Using MACE and the MACE-MPA-0 method, we computed the shear modulus, lattice parameter a, longitudinal speed of sound and elastic constant C11 for 16 crystals with the cubic Laves structure, and the table gathers them in one place.

```
crystal  shear modulus (GPa)  a (Å)  longitudinal speed of sound (km/s)  C11 (GPa)
TiZn2                     62   7.13                                 5.6      204.9
NbZn2                     71   7.14                                 5.5      254.0
Mg2Hf                     38   8.02                                 4.6      124.5
ThPt2                     40   7.83                                 3.6      208.6
YZn2                      37   7.70                                 4.2      115.7
V2W                      101   7.01                                 5.7      341.0
ZrCo2                     44   6.93                                 5.2      215.4
ThIr2                     46   7.71                                 3.9      250.2
ZrCr2                     38   7.17                                 5.8      215.8
CsP2                      25   8.35                                 4.3      122.6
ErAl2                     59   7.83                                 5.1      162.1
CsHg2                      3   9.77                                 1.2       11.3
SrAl2                     35   8.27                                 5.3       92.9
CsZn2                      5   9.06                                 1.9       21.9
ThNi2                     20   7.35                                 3.4      127.0
ThRu2                     13   7.68                                 3.9      193.6
```

- Of all the crystals in the table, CsHg2 has the largest lattice parameter a, at 9.77 Å, and ZrCo2 has the smallest, at 6.93 Å.
- There is a general tendency in the table for a higher elastic constant C11 to go along with a smaller lattice parameter a.
- Compare ThPt2 and ThNi2: the elastic constant C11 is higher for ThPt2 (208.6 GPa, against 127.0 GPa), while the lattice parameter a is larger (7.83 Å, against 7.35 Å).
- Of the crystals in the table, 3 contain caesium. Their mean lattice parameter a is 9.06 Å, against 7.52 Å for the others.